### Calculated maximum zone-centre phonon frequency without LO shift, c-axis lattice thermal conductivity at 300 K and density of crystals that contain arsenic

The table reports maximum zone-centre phonon frequency without LO shift, c-axis lattice thermal conductivity at 300 K and density for 6 crystals that contain arsenic. These values were not measured but calculated, with PET-MAD-S 1.6 in UPET.

```
crystal      structure  max. phonon at Γ, no LO shift (cm⁻¹)  c-axis lattice thermal conductivity at 300 K (W/(m K))  density (g/cm³)
CaZn2As2         P-3m1                                 210.7                                                     3.3              5.1
Cu2AgAsSe4       I-42m                                 229.0                                                     1.2              5.7
ScAlAs2           P3m1                                 335.0                                                     4.4              3.6
Al3Sb2As         I-4m2                                 350.4                                                    28.3              4.1
Al3In2As3P2        R3m                                 435.0                                                    11.4              4.1
GaB2SbAs2         P3m1                                 647.1                                                    35.8              5.6
```

Values of the maximum zone-centre phonon frequency without LO shift range from 210.7 cm⁻¹ for CaZn2As2 to 647.1 cm⁻¹ for GaB2SbAs2. Crystals with a higher c-axis lattice thermal conductivity at 300 K tend to have a higher maximum zone-centre phonon frequency without LO shift as well. Counter to the trend, CaZn2As2 shows a maximum zone-centre phonon frequency without LO shift of 210.7 cm⁻¹, which is lower than the 229.0 cm⁻¹ found for Cu2AgAsSe4, even though CaZn2As2 has the higher c-axis lattice thermal conductivity at 300 K (3.3 W/(m K) against 1.2 W/(m K)).